**Calculated formation energy and mean nearest-neighbour distance for crystals of space group I4/mmm that contain palladium**

For 18 crystals of space group I4/mmm that contain palladium, we calculated the formation energy and mean nearest-neighbour distance with PBE in VASP, and the results are gathered in the table below. The mean atomic mass is not a calculated result. It follows directly from the chemical formula.

```
crystal    formation energy (eV/atom)  mean nearest-neighbour distance (Å)  mean atomic mass (u)
Cs2HgPdI6                      -0.912                               3.0025                133.42
Na2PdI6                        -0.658                               2.9796                101.53
SrPd2Sb2                       -0.744                               2.8705                108.80
AuPd                           -0.069                               2.8335                151.69
InPd3                          -0.441                               2.8197                108.52
MgPd3                          -0.481                               2.7952                 85.89
Ga2Pd5Pt                       -0.443                               2.7709                108.33
BaPd2As2                       -0.761                               2.7706                100.00
MnPd3                          -0.219                               2.7666                 93.55
SrPd2As2                       -0.766                               2.7353                 90.06
SrPd2Ge2                       -0.701                               2.7189                 89.14
CaPd2As2                       -0.733                               2.6795                 80.55
Fe2Pd3Pt2                      -0.079                               2.6694                117.30
Fe2Pd                           0.022                               2.6174                 72.70
MnNi2Pd                        -0.063                               2.6156                 69.69
LaPd2P2                        -1.017                               2.5517                 82.74
Fe4Pd                           0.017                               2.5097                 65.96
CaPd2P2                        -0.857                               2.4991                 62.97
```

Crystals with a larger mean nearest-neighbour distance mostly have a higher mean atomic mass as well, although this is a tendency rather than a strict rule. Compare MgPd3 with Fe2Pd3Pt2. Although the mean nearest-neighbour distance of MgPd3 (2.7952 Å) is larger than that of Fe2Pd3Pt2 (2.6694 Å), the mean atomic mass of MgPd3 (85.89 u) is lower than that of Fe2Pd3Pt2 (117.30 u). The mean nearest-neighbour distance ranges from 2.4991 Å for CaPd2P2 up to 3.0025 Å for Cs2HgPdI6.